This table covers 6 crystals of two elements. Their density and longitudinal speed of sound were obtained from calculations with SOGGA11 in VASP 6.6.1.

| crystal | structure | density (g/cm³) | longitudinal speed of sound (km/s) |
|---|---|---|---|
| TaN | rock salt | 15.2 | 6.0 |
| HfN | rock salt | 13.8 | 6.2 |
| HfN | NiAs type | 13.8 | 6.1 |
| ThBi | CsCl type | 12.8 | 3.0 |
| ThBi | NiAs type | 10.8 | 3.1 |
| CoSi2 | fluorite | 4.9 | 7.0 |

No consistent trend connects the longitudinal speed of sound with the density in this table.